The table lists the maximum shift of a host atom and defect formation energy of 8 point defects in crystals that contain phosphorus, calculated with r2SCAN in VASP.

| crystal | crystal structure | defect | max. shift of a host atom (Å) | defect formation energy (eV) |
|---|---|---|---|---|
| Al2Ga3As4P | R3m | O interstitial, cell of 31 atoms | 0.5 | -2.335 |
| In2BAsP2 | I-4m2 | In-on-As antisite, cell of 30 atoms | 0.3 | 2.039 |
| B12AsP | R3m | As-on-P antisite, cell of 56 atoms | 0.1 | 0.822 |
| GaBP2 | P3m1 | P-on-Ga antisite (site 1 of 2), cell of 32 atoms | 0.2 | 2.364 |
| ZrCuSiP | P4/nmm | P-on-Si antisite, cell of 32 atoms | 0.0 | -0.422 |
| Ga2PN | P3m1 | N vacancy (site 1 of 2), cell of 31 atoms | 0.3 | 2.837 |
| In2AsP | R3m | In-on-P antisite, cell of 28 atoms | 0.2 | 2.567 |
| GaAlP2 | P3m1 | Al vacancy, cell of 35 atoms | 0.1 | 5.388 |

The maximum shift of a host atom was largest for the O interstitial in Al2Ga3As4P, with 0.5 Å, and smallest for the P-on-Si antisite in ZrCuSiP, with 0.0 Å. No clear relation between the defect formation energy and the maximum shift of a host atom appeared in this table.

Only neutral defects were considered, and the pure elements served as the reservoirs for exchanged atoms.